# Hafnium-doped crystals that contain ruthenium: change in volume per atom and distance to the site's neighbours

The table below holds calculated values of change in volume per atom and distance to the site's neighbours for 10 hafnium-doped crystals that contain ruthenium. All of them come from PBEsol runs in the unnamed plane-wave code.

```
crystal     crystal structure                      defect  change in volume (%)  mean distance to neighbours (Å)
YRu2Si2                I4/mmm  Hf-doped, cell of 25 atoms                −1.539                             3.17
ZrRuAs                  P-62m  Hf-doped, cell of 27 atoms                −0.187                             3.03
Ta2RuW                 P4/mmm  Hf-doped, cell of 32 atoms                 0.423                             2.78
NbRu3              Cu3Au type  Hf-doped, cell of 32 atoms                 0.543                             2.77
Ru                        hcp  Hf-doped, cell of 36 atoms                 1.277                             2.72
Ti2TaNbRu4             P4/mmm  Hf-doped, cell of 32 atoms                 0.443                             2.71
Ti4NbRu5                 P4/m  Hf-doped, cell of 30 atoms                 1.144                             2.70
TiNbAl2Ru4               R-3m  Hf-doped, cell of 32 atoms                 0.502                             2.67
TiAlRu2               Heusler  Hf-doped, cell of 32 atoms                 1.165                             2.66
Sr2LaRuO6                 R-3  Hf-doped, cell of 40 atoms                −3.901                             2.10
```

Hf-doped Sr2LaRuO6 shows the smallest distance to the site's neighbours, 2.10 Å, and Hf-doped YRu2Si2 the largest, 3.17 Å. Sorting by the distance to the site's neighbours leaves the change in volume per atom without any clear pattern.